This table holds surface energy, density of states near the Fermi level, work function and mean nearest-neighbour distance for 8 films that contain carbon. The calculations used PBEsol as implemented in Quantum ESPRESSO 7.5.

| crystal | crystal structure | film | surface energy (J/m²) | DOS within 0.2 eV of the Fermi level (states/eV per atom) | work function (eV) | mean nearest-neighbour distance (Å) |
|---|---|---|---|---|---|---|
| WSiC2(11-20) | R3m | 9.3 Å | 2.195 | 0.400 | 4.73 | 1.89 |
| Si5Ge4C(11-20) | R3m | 5.6 Å | 0.829 | 0.324 | 4.70 | 2.26 |
| Ta3NbC4(010) | C2/m | 7.9 Å | 3.651 | 0.497 | 4.05 | 2.14 |
| Nb2CN(11-20) | P-6m2 | 8.9 Å | 2.999 | 0.653 | 4.03 | 2.14 |
| HfC(001) | rock salt | 9.2 Å | 1.977 | 0.140 | 4.02 | 2.26 |
| Hf3C2N(001) | Immm | 14.6 Å | 4.283 | 0.354 | 3.89 | 2.23 |
| HfNbC2(11-20) | P-6m2 | 4.8 Å | 3.609 | 0.679 | 3.77 | 2.12 |
| V2C(10-10) | CdI2 type | 7.5 Å | 3.644 | 1.026 | 3.32 | 1.97 |

- Of all crystals here, V2C(10-10) has the highest density of states near the Fermi level (1.026 states/eV per atom) and HfC(001) the lowest density of states near the Fermi level (0.140 states/eV per atom).
- The density of states near the Fermi level and the mean nearest-neighbour distance mostly run against each other: a higher density of states near the Fermi level usually means a smaller mean nearest-neighbour distance.
- Not all crystals follow this. Nb2CN(11-20) has a higher density of states near the Fermi level than WSiC2(11-20), 0.653 states/eV per atom against 0.400 states/eV per atom. Its mean nearest-neighbour distance, 2.14 Å, is still larger than the 1.89 Å of WSiC2(11-20).